Results for crystals of space group P6_3/mmc: density of states near the Fermi level, volume per atom and density

This table lists the density of states near the Fermi level, volume per atom and density of 11 crystals of space group P6_3/mmc, calculated with LDA in the unnamed plane-wave code. The mean atomic mass column comes straight from the chemical formula, not from the calculations.

| crystal | DOS within 0.2 eV of the Fermi level (states/eV per atom) | mean atomic mass (u) | volume per atom (Å³) | density (g/cm³) |
|---|---|---|---|---|
| Mn3Ir | 1.036 | 89.3 | 11.02 | 13.4 |
| NiO | 0.927 | 37.3 | 9.60 | 6.5 |
| CoRe3 | 0.875 | 154.4 | 13.15 | 19.5 |
| MnNiSi | 0.818 | 47.2 | 10.66 | 7.4 |
| TaSe2 | 0.818 | 113.0 | 20.93 | 9.0 |
| BaVS3 | 0.735 | 56.9 | 20.11 | 4.7 |
| Ti2InN | 0.556 | 56.1 | 13.63 | 6.8 |
| HgTe | 0.511 | 164.1 | 32.27 | 8.4 |
| Ti2AlC | 0.328 | 33.7 | 13.29 | 4.2 |
| BaNbS3 | 0.322 | 65.3 | 21.69 | 5.0 |
| BaTaS3 | 0.279 | 82.9 | 21.73 | 6.3 |

On the whole, a higher density of states near the Fermi level goes along with a smaller volume per atom in this table. TaSe2 and Ti2AlC go against the trend. With 0.818 states/eV per atom against 0.328 states/eV per atom, TaSe2 has the higher density of states near the Fermi level, yet its volume per atom of 20.93 Å³ is larger than the 13.29 Å³ of Ti2AlC.

HgTe breaks the pattern too when set against BaNbS3. Its density of states near the Fermi level is higher (0.511 states/eV per atom compared with 0.322 states/eV per atom), but the volume per atom of HgTe (32.27 Å³) is larger than that of BaNbS3 (21.69 Å³). The highest density of states near the Fermi level in the table belongs to Mn3Ir, at 1.036 states/eV per atom, and the lowest density of states near the Fermi level belongs to BaTaS3, at 0.279 states/eV per atom. The mean density of states near the Fermi level is 0.445 states/eV per atom across the 3 crystals that contain barium, compared with 0.734 states/eV per atom across the others. Here the density of states near the Fermi level falls steadily as one element moves down its group: BaVS3 0.735 states/eV per atom, BaNbS3 0.322 states/eV per atom, BaTaS3 0.279 states/eV per atom.